### Calculated minimum direct gaps of crystals that contain gallium

Below you will find 14 crystals that contain gallium, together with their minimum direct gaps. These numbers were calculated using VASP 6.6.1 and HSE03. Note for beginners: the structures were not relaxed with the same method. That step was done beforehand with r2SCAN. The mean atomic mass is fixed by the formula alone, so it does not depend on the calculations.

```
crystal            mean atomic mass (u)  minimum direct gap (eV)
GaCuTe2 (I-42d)                   97.12                     1.06
GaInAs2 (P-4m2)                   83.60                     0.49
ScGaO3 (Pnma)                     32.54                     5.87
GaInSb2 (P-4m2)                  107.02                     0.19
YScGa2N4 (P4mm)                   41.17                     1.36
Ga2InAs3 (P3m1)                   79.84                     0.49
AlGaO3 (Pnma)                     28.94                     4.32
Al3Ga2As4P (Imm2)                 55.11                     1.89
GaB2PN2 (P3m1)                    25.06                     2.02
GaAlN2 (Cm)                       31.18                     4.04
InGaZnO4 (Imma)                   44.85                     3.13
Y2GaIn3N6 (Cm)                    56.34                     1.85
GaInP2 (P-4m2)                    61.62                     1.61
MgGaInO4 (Imma)                   38.98                     3.65
```

There is a tendency here: the larger the minimum direct gap, the lower the mean atomic mass. It does not hold for every pair. Not every pair follows this. The mean atomic mass of ScGaO3 (32.54 u) is higher than that of GaB2PN2 (25.06 u), even though ScGaO3 has a larger minimum direct gap, 5.87 eV against 2.02 eV. The 4 crystals that contain oxygen have a mean minimum direct gap of 4.24 eV, while the rest have a mean of 1.50 eV. For GaInP2 1.61 eV, GaInAs2 0.49 eV, GaInSb2 0.19 eV, where a single element moves down its group, the minimum direct gap falls steadily from one crystal to the next. The largest minimum direct gap in this table is that of ScGaO3, 5.87 eV, while the smallest is that of GaInSb2, 0.19 eV.